**Summary of calculated band gaps in crystals that contain selenium**

For 10 crystals that contain selenium, the table gives the band gaps. These are calculated values, obtained with PBE in FLEUR MaX-R8.1. The crystal structures were relaxed beforehand with PBEsol. The mean atomic mass is not a result of the calculations. It follows directly from the formula.

| crystal | structure | mean atomic mass (u) | band gap (eV) |
|---|---|---|---|
| MgPb2SeS2 | P3m1 | 96.97 | 0.45 |
| Mg3CdSeS3 | P3m1 | 45.06 | 2.20 |
| Zn2HgTe2Se | I-4m2 | 110.92 | 0.26 |
| MnHgTeSe | P3m1 | 115.52 | 0.00 |
| ZnCd2Se3 | I-4m2 | 87.85 | 0.74 |
| CuSe2 | Pnnm | 73.83 | 0.00 |
| YbSe | rock salt | 126.01 | 0.00 |
| ZnCdSeS | R3m | 72.21 | 0.67 |
| Gd2PSe | R-3m | 106.11 | 0.00 |
| Ge3PbTeSe3 | P4/mmm | 98.70 | 0.00 |

The 3 crystals that contain cadmium have a mean band gap of 1.20 eV, and the others one of 0.10 eV. The band gap and the mean atomic mass tend to move in opposite directions, so a larger band gap usually comes with a lower mean atomic mass. The trend does not hold for Zn2HgTe2Se and CuSe2. With 0.26 eV against 0.00 eV, Zn2HgTe2Se has the larger band gap, and still its mean atomic mass, at 110.92 u, is higher than that of CuSe2, at 73.83 u.

With PBE, calculated band gaps tend to come out smaller than measured values. Keep in mind that such calculations say nothing about whether every one of these crystals can be made, and some are known only from theory.